# Maximum gap near the Fermi level and change in volume per atom for a set of point defects in crystals that contain bismuth

This table summarises the maximum gap near the Fermi level and change in volume per atom of 16 point defects in crystals that contain bismuth. The values are not measured but were calculated with LDA in CP2K 2026.2.

| crystal | crystal structure | defect | max. gap near the Fermi level (eV) | change in volume (%) |
|---|---|---|---|---|
| Bi3SbTe6 | R3m | 16.7% As | 0.21 | −5.729 |
| GeBi3SbTe7 | P3m1 | Se-doped, cell of 36 atoms | 0.23 | −0.795 |
| GeBiSbTe4 | R3m | Se-doped, cell of 28 atoms | 0.23 | −1.010 |
| Bi2Te3 | R-3m | Mn-doped, cell of 35 atoms | 0.23 | −2.316 |
| GeBi2Te4 | R3m | 6.25% As | 0.23 | −2.283 |
| SiBi4Te7 | P-3m1 | Pb-doped, cell of 48 atoms | 0.24 | −0.543 |
| NaBiTe2 | R3m | 25% Mg | 0.30 | −4.960 |
| GeBi4Te7 | P-3m1 | S-doped, cell of 36 atoms | 0.30 | −1.115 |
| GeBi2Sb2Te7 | P3m1 | Zr-doped, cell of 36 atoms | 0.33 | −0.256 |
| BiSCl | Pnma | 25% Sb | 0.63 | 6.267 |
| Bi2S2O | Cmme | I-doped, cell of 30 atoms | 0.73 | 3.450 |
| BiSeI | Pnma | 12.5% As | 1.12 | −0.438 |
| BiSBr | Pnma | Se-doped, cell of 24 atoms | 1.14 | −0.294 |
| BiIO | P4/nmm | Cd-doped, cell of 24 atoms | 1.65 | 0.198 |
| Ti4Bi2O11 | C2/m | Cd-doped, cell of 51 atoms | 2.07 | 0.094 |
| AlBiO3 | R3c | Ge-doped, cell of 40 atoms | 2.40 | 0.402 |

The maximum gap near the Fermi level and the change in volume per atom rise together in most cases, though not in every pair of crystals. NaBiTe2 with 25% Mg departs from this tendency. Its maximum gap near the Fermi level is larger than that of Se-doped GeBi3SbTe7 (0.30 eV against 0.23 eV), yet its change in volume per atom is smaller (−4.960 % against −0.795 %).

The comparison of Cd-doped Ti4Bi2O11 with BiSCl with 25% Sb likewise departs from the trend. Here Cd-doped Ti4Bi2O11 exhibits the larger maximum gap near the Fermi level (2.07 eV versus 0.63 eV), yet its change in volume per atom of 0.094 % is smaller than the 6.267 % found for BiSCl with 25% Sb. The mean change in volume per atom is 3.141 % among the 3 crystals that contain sulfur and −1.442 % among those that do not.